Table lists 10 crystals that contain cadmium with effective hole mass and minimum direct gap, calculated with MS2 in GPAW.

| crystal | structure | hole mass (mₑ) | minimum direct gap (eV) |
|---|---|---|---|
| Cd4TeSeS2 | Cm | 0.30 | 0.8 |
| CdSe | zinc blende | 0.22 | 0.9 |
| CdTe | zinc blende | 0.19 | 1.0 |
| CdSiAs2 | I-42d | 0.18 | 1.2 |
| ZnCdSeS | R3m | 0.30 | 1.5 |
| Zn5CdSe2S4 | P3m1 | 0.40 | 1.7 |
| MgCdSe2 | P3m1 | 0.41 | 1.8 |
| In2CdS4 | spinel | 0.97 | 1.9 |
| MgCdSeS | R3m | 0.46 | 2.1 |
| BeCdSeS | R3m | 0.45 | 2.3 |

In most rows a larger minimum direct gap goes with a larger effective hole mass. CdSiAs2 and Cd4TeSeS2 go against the trend. Minimum direct gap: 1.2 eV and 0.8 eV. Effective hole mass: 0.18 mₑ and 0.30 mₑ, so the effective hole mass of CdSiAs2 is smaller.

BeCdSeS and In2CdS4 also go against the trend: BeCdSeS has the larger minimum direct gap (2.3 eV vs. 1.9 eV), but its effective hole mass is smaller (0.45 mₑ vs. 0.97 mₑ). The largest effective hole mass belongs to In2CdS4 (0.97 mₑ) and the smallest to CdSiAs2 (0.18 mₑ). 6 crystals contain sulfur. Their mean effective hole mass is 0.48 mₑ, against 0.25 mₑ for the rest.